Point defects in crystals that contain oxygen: calculated substitution energy, maximum gap near the Fermi level and change in volume per atom

The table below lists the substitution energy, maximum gap near the Fermi level and change in volume per atom of 14 point defects in crystals that contain oxygen, calculated with PBEsol in VASP.

```
crystal     crystal structure                      defect  substitution energy (eV)  max. gap near the Fermi level (eV)  change in volume (%)
SrHfO3                 I4/mcm   P-doped, cell of 30 atoms                       7.7                                 2.5                  4.19
Li3TaO4                  C2/c   P-doped, cell of 32 atoms                       7.5                                 1.5                  8.02
La2TaNbO8                  C2  As-doped, cell of 24 atoms                       7.3                                 1.2                  8.36
MgAlInO4                  R3m  Pb-doped, cell of 28 atoms                       6.9                                 1.1                  6.08
TiO2                 P4_2/mnm  In-doped, cell of 24 atoms                       6.5                                 2.0                  3.60
CaTiSiO5                 C2/c  Na-doped, cell of 32 atoms                       5.1                                 2.7                  1.22
ZnN2O6                   Pa-3  Au-doped, cell of 36 atoms                       4.0                                 1.5                  3.05
Zn2Al3InO8                 Cm  Ga-doped, cell of 28 atoms                       2.9                                 2.0                  1.18
Hf2GeSnO8                Immm  Sc-doped, cell of 36 atoms                       2.6                                 2.1                  0.08
Zr3SiO8                  Cmmm  Nb-doped, cell of 24 atoms                       2.5                                 1.7                 −0.92
MgZnO2                   P3m1  Sn-doped, cell of 36 atoms                       1.5                                 1.2                  2.97
NbO2                   I4_1/a  Ta-doped, cell of 24 atoms                      −0.2                                 1.5                  0.08
NaFeO2               P4_12_12  Mn-doped, cell of 32 atoms                      −0.3                                 0.5                 −0.72
BaSrTi2O6                Amm2  Zr-doped, cell of 30 atoms                      −0.5                                 2.1                  2.84
```

Of all entries, As-doped La2TaNbO8 has the largest change in volume per atom at 8.36 %, while Nb-doped Zr3SiO8 has the smallest at −0.92 %. By and large, change in volume per atom increases along with substitution energy across these crystals. Compare Nb-doped Zr3SiO8 with Zr-doped BaSrTi2O6. The substitution energy of Nb-doped Zr3SiO8 is higher (2.5 eV against −0.5 eV), yet its change in volume per atom (−0.92 %) is smaller than that of Zr-doped BaSrTi2O6 (2.84 %). Defect energies here are for neutral defects, with atoms exchanged with the pure elements.